The distance to the site's neighbours and change in volume per atom of 12 point defects in crystals that contain tin are given in the table below. None of these values is measured: each was calculated with PET-OMat-S+D3(BJ) in UPET.

| crystal | crystal structure | defect | mean distance to neighbours (Å) | change in volume (%) |
|---|---|---|---|---|
| Si4SnC5 | R3m | 6.25% P | 1.86 | -0.4 |
| Si3SnO8 | C2/m | 6.25% N | 1.90 | 0.7 |
| ZnCdSn2O6 | R3 | Al-doped, cell of 40 atoms | 1.96 | -1.9 |
| ZnSn3O4 | I4mm | Ga-doped, cell of 32 atoms | 2.10 | -2.0 |
| SnSiO4 | C222_1 | 6.25% Cl | 2.12 | 11.6 |
| SnO | Pmn2_1 | 12.5% F, −0.5% biaxial strain in the (010) plane | 2.35 | -0.6 |
| PtSnS4 | P2/m | Ga-doped, cell of 24 atoms | 2.49 | 1.0 |
| Pt3SnSe2S6 | P3m1 | Cl-doped, cell of 36 atoms | 2.51 | 0.0 |
| BaAu2SnS4 | C222_1 | Pb-doped, cell of 32 atoms | 2.59 | 0.3 |
| Sn4SeS7 | Pm | 14.3% P | 2.61 | -4.8 |
| ZrSn2Se5S | P3m1 | In-doped, cell of 36 atoms | 2.74 | -0.4 |
| ThPdSn | half-Heusler | 12.5% As | 2.97 | -1.1 |

Looking at the distance to the site's neighbours, the two ends of the range are ThPdSn with 12.5% As at 2.97 Å and Si4SnC5 with 6.25% P at 1.86 Å. For these crystals, the change in volume per atom and the distance to the site's neighbours seem to vary independently of each other. Taking the 3 crystals that contain silicon on their own gives a mean distance to the site's neighbours of 1.96 Å, while the rest of the table averages 2.48 Å.